**Results for crystals that contain niobium: effective electron mass, effective hole mass and mean nearest-neighbour distance**

Calculations with PBE in CP2K gave the effective electron mass, effective hole mass and mean nearest-neighbour distance listed here for 7 crystals that contain niobium. Calculations of this kind do not tell whether every crystal here can be made. Some of them exist only on paper.

| crystal | structure | electron mass (mₑ) | hole mass (mₑ) | mean nearest-neighbour distance (Å) |
|---|---|---|---|---|
| TaNbO5 | Pmn2_1 | 0.6 | 2.117 | 1.88 |
| LaYTaNbO8 | C2 | 2.3 | 1.767 | 1.97 |
| Ba2ScNbO6 | Pmm2 | 1.1 | 1.683 | 2.17 |
| Ba2NbAlO6 | P4/mmm | 0.4 | 1.429 | 2.16 |
| K6NbPSe8 | R3 | 0.5 | 1.331 | 2.71 |
| LaNbPb2O6 | Pmm2 | 0.4 | 0.968 | 2.10 |
| LaNbPb2O6 | Fm-3m | 0.3 | 0.556 | 2.25 |

Crystals with a larger effective hole mass mostly had a smaller mean nearest-neighbour distance. A counterexample was Ba2ScNbO6 compared with LaNbPb2O6 (Pmm2). Its effective hole mass of 1.683 mₑ exceeded the 0.968 mₑ of LaNbPb2O6 (Pmm2), but its mean nearest-neighbour distance of 2.17 Å was larger than the 2.10 Å of LaNbPb2O6 (Pmm2). The smallest mean nearest-neighbour distance in the table belonged to TaNbO5 (1.88 Å), the largest to K6NbPSe8 (2.71 Å).